Calculated volume per atom and Fermi velocity for crystals of three elements

Calculations with PBEsol in VASP were carried out for 8 crystals of three elements. The table lists the resulting volume per atom and Fermi velocity.

```
crystal     structure  volume per atom (Å³)  mean Fermi velocity (×10⁵ m/s)
Ti2FeRu        P4/mmm                13.293                            3.59
Ca2InSb          Amm2                29.289                            3.65
NiIrRu2          Pmm2                12.908                            3.09
Ta2CN            P3m1                13.308                            3.48
InAuGe   half-Heusler                21.786                            9.13
TiCuRu2           R3m                13.630                            2.63
MnWSi2           Amm2                12.893                            2.57
V2WMo         Heusler                14.103                            6.35
```

Crystals with a larger volume per atom generally had a higher Fermi velocity as well. The trend did not hold for TiCuRu2 compared with Ti2FeRu. Although TiCuRu2 had the larger volume per atom (13.630 Å³ versus 13.293 Å³), its Fermi velocity (2.63 ×10⁵ m/s) was lower than that of Ti2FeRu (3.59 ×10⁵ m/s). The volume per atom was largest for Ca2InSb (29.289 Å³) and smallest for MnWSi2 (12.893 Å³).